# Calculated formation energy and density of crystals that contain nickel

Here we look at 9 crystals that contain nickel. Their formation energy and density, given in the table, come from calculations with LDA carried out in Quantum ESPRESSO.

```
crystal    structure  formation energy (eV/atom)  density (g/cm³)
Al2NiRu       P4/mmm                       −0.70             7.27
NiPtSiGe          Pm                       −0.55            10.78
Fe2CoNiB2       Fmm2                       −0.33             8.44
VCrNi8          P4/m                       −0.12             9.30
NiS        rock salt                       −0.41             6.15
NiIrRu2        P-6m2                        0.08            14.84
InNi3         I4/mmm                       −0.08            10.06
Mg4CdNiO6       P2/m                       −2.31             5.26
NiAg5Sn2        Pmm2                        0.00            10.53
```

If we order the crystals by formation energy, the density mostly increases along the list, so a higher formation energy tends to come with a higher density. A case that runs against it is VCrNi8, whose formation energy of −0.12 eV/atom exceeds the −0.55 eV/atom of NiPtSiGe, while its density of 9.30 g/cm³ is lower than the value for NiPtSiGe, 10.78 g/cm³. The formation energy ranges from −2.31 eV/atom for Mg4CdNiO6 up to 0.08 eV/atom for NiIrRu2. Calculations of this kind do not show whether all of these crystals can actually be made, and some of them exist only on paper.